### Crystals that contain hafnium and their calculated mean nearest-neighbour distance and formation energy

The table below lists the mean nearest-neighbour distance and formation energy of 16 crystals that contain hafnium, all of which were calculated with PBE in SIESTA 5.4.2.

```
crystal              mean nearest-neighbour distance (Å)  formation energy (eV/atom)
ZrHf3Al12 (Amm2)                                   2.829                     -0.4224
HfVRe (Imma)                                       2.761                     -0.4146
HfSi (NiAs type)                                   2.724                     -0.4540
HfS2 (fluorite)                                    2.694                     -1.3238
ZrHfSi4 (F222)                                     2.655                     -0.5511
Zr7HfC5N3 (Cm)                                     2.316                     -1.3949
Hf3CN (R-3)                                        2.265                     -1.1450
BaSrZrHfO6 (F-43m)                                 2.264                     -3.4309
Zr2HfTiN4 (Imma)                                   2.249                     -1.9216
Hf3Nb5N8 (Amm2)                                    2.198                     -1.5080
HfRu2N3 (P-3m1)                                    2.172                     -0.3396
Hf3Mo3CN5 (P2/m)                                   2.164                     -1.0402
Y4Hf3SnO14 (R-3m)                                  2.136                     -3.3226
Sr3HfMn2O9 (P4/mmm)                                2.099                     -2.6779
Zr3HfO8 (I-42m)                                    2.078                     -3.4849
Mg4HfSiO8 (F-43m)                                  1.893                     -2.8665
```

Looking across the table, the mean nearest-neighbour distance and the formation energy mostly move together, so that a larger mean nearest-neighbour distance usually comes with a higher formation energy. Against this trend, HfS2 combines a larger mean nearest-neighbour distance than HfRu2N3 (2.694 Å versus 2.172 Å) with a formation energy that is lower (-1.3238 eV/atom versus -0.3396 eV/atom).